Crystals of the WC type compared by lattice parameter a and density of states near the Fermi level

These 15 crystals of the WC type are listed with their lattice parameter a and density of states near the Fermi level, which we calculated with MS2 in GPAW. The mean atomic mass is not a calculated result. It follows directly from the formula.

| crystal | a (Å) | DOS within 0.2 eV of the Fermi level (states/eV per atom) | mean atomic mass (u) |
|---|---|---|---|
| AgPt | 2.76 | 0.40 | 151.5 |
| TaAs | 3.37 | 0.14 | 127.9 |
| WS | 3.07 | 0.86 | 108.0 |
| AgPd | 2.79 | 0.47 | 107.1 |
| TaS | 3.24 | 0.60 | 106.5 |
| TaP | 3.30 | 0.14 | 106.0 |
| WN | 2.84 | 0.50 | 98.9 |
| TaN | 2.93 | 0.03 | 97.5 |
| CuAg | 2.75 | 0.31 | 85.7 |
| InN | 3.21 | 0.12 | 64.4 |
| MoN | 2.85 | 0.54 | 55.0 |
| NbN | 2.94 | 0.09 | 53.5 |
| GaP | 3.60 | 0.34 | 50.3 |
| TiN | 2.89 | 0.53 | 30.9 |
| BP | 3.01 | 0.28 | 20.9 |

Plot density of states near the Fermi level against lattice parameter a for this set and you get a scatter without an obvious trend.